**A comparison of net spin moments per atom for crystals of space group R-3m that contain oxygen**

In the following table I have gathered the net spin moments per atom of 12 crystals of space group R-3m that contain oxygen, which were obtained from r2SCAN calculations carried out in VASP. All calculations were done on structures that had previously been relaxed with PBE+U. The mean atomic mass in the table is not a result of the calculations, since it follows directly from the chemical formula.

| crystal | net moment per atom (μB) | mean atomic mass (u) |
|---|---|---|
| Li4Mn3O8 | 0.600 | 21 |
| Li4Co3NiO8 | 0.063 | 24 |
| Li2Co3SbO8 | 0.001 | 31 |
| Li2Ni3TeO8 | 0.286 | 32 |
| V2CrFe3O8 | 1.353 | 32 |
| FeCo5O8 | 0.000 | 34 |
| CrNi6O8 | 0.133 | 35 |
| VCo6O8 | 0.067 | 36 |
| Mn5SbO8 | 0.286 | 37 |
| Cr4PbO8 | 0.769 | 42 |
| Ni4PbO8 | 0.154 | 44 |
| Rb2CrPd3O6 | 0.167 | 53 |

The net spin moment per atom ranges from 0.000 μB for FeCo5O8, which has the smallest net spin moment per atom, up to 1.353 μB for V2CrFe3O8, which has the largest net spin moment per atom. For these crystals, the mean atomic mass and the net spin moment per atom vary without any clear connection to each other. Taking only the 4 crystals that contain cobalt, the mean net spin moment per atom is 0.033 μB, while for the remaining crystals it is 0.468 μB.